The mean nearest-neighbour distance and density of states near the Fermi level given here for 11 crystals that contain nickel were obtained by calculation, with PBE+rVV10L as the method and VASP as the code. The mean atomic mass is not a calculated result. It follows directly from the chemical formula.

| crystal | structure | mean nearest-neighbour distance (Å) | DOS within 0.2 eV of the Fermi level (states/eV per atom) | mean atomic mass (u) |
|---|---|---|---|---|
| AlNi | CsCl type | 2.4990 | 0.42 | 43 |
| Al3CoNi2 | P4/mmm | 2.4840 | 0.50 | 43 |
| TiCoNiRu | F-43m | 2.5542 | 0.84 | 67 |
| HfCoNiRu | F-43m | 2.6354 | 0.75 | 99 |
| NiAgAsCl | R3m | 2.4236 | 0.71 | 69 |
| InNi | WC type | 2.6690 | 0.62 | 87 |
| FeNi | P4/mmm | 2.4994 | 0.63 | 57 |
| CoNiCuRu | F-43m | 2.5074 | 1.07 | 71 |
| Ni3N | P6_322 | 1.8793 | 0.59 | 48 |
| Ni2SiGe | Pmc2_1 | 2.3138 | 0.30 | 55 |
| GaNi | CsCl type | 2.5170 | 0.44 | 64 |

In general, a higher mean atomic mass goes along with a higher density of states near the Fermi level in these crystals, with some exceptions. One exception is InNi compared with TiCoNiRu. Although the mean atomic mass of InNi is higher, at 87 u against 67 u, its density of states near the Fermi level of 0.62 states/eV per atom is lower than the 0.84 states/eV per atom of TiCoNiRu.